**Reading a table of films that contain gold: surface energy and mean nearest-neighbour distance**

We begin with a table of 13 films that contain gold, giving the surface energy and mean nearest-neighbour distance of each as calculated with SevenNet-l3i5 in the program SevenNet.

\begin{tabular}{lrrrr}
\hline
crystal & crystal structure & film & surface energy (J/m²) & mean nearest-neighbour distance (Å) \\
\hline
TiCoAuMo(110) & P4mm & 9.0 Å & 1.64 & 2.5611 \\
AuPt(110) & P4/mmm & 11.9 Å & 1.26 & 2.7958 \\
InAuO2(10-10) & R-3m & 3.8 Å & 1.00 & 2.0374 \\
Ag2Au7(10-10) & P-31m & 8.6 Å & 0.97 & 2.8583 \\
Au3Pt(111) & Cu3Au type & 9.3 Å & 0.95 & 2.8226 \\
Au2O3(010) & Fdd2 & 9.6 Å & 0.86 & 1.9921 \\
BeAu(001) & P2\_13 & 7.0 Å & 0.77 & 2.2994 \\
MnAu2(110) & I4/mmm & 11.8 Å & 0.76 & 2.7851 \\
SrAu2(11-20) & P6/mmm & 7.2 Å & 0.56 & 2.9685 \\
SrAuSi3(100) & I4mm & 8.9 Å & 0.49 & 2.6222 \\
LiAuSn(11-20) & P6\_3/mmc & 7.1 Å & 0.46 & 2.7777 \\
BaAu2PbO4(010) & C2/m & 5.7 Å & 0.35 & 2.1067 \\
Ca6MgAu(100) & C2/m & 17.7 Å & 0.23 & 3.0384 \\
\hline
\end{tabular}

Knowing the mean nearest-neighbour distance of a crystal in this table tells us little about its surface energy. Although AuPt(110) and LiAuSn(11-20) share practically the same mean nearest-neighbour distance (2.7958 Å, 2.7777 Å), their surface energies of 1.26 J/m² and 0.46 J/m² are clearly apart. The surface energy is highest for TiCoAuMo(110) (1.64 J/m²) and lowest for Ca6MgAu(100) (0.23 J/m²).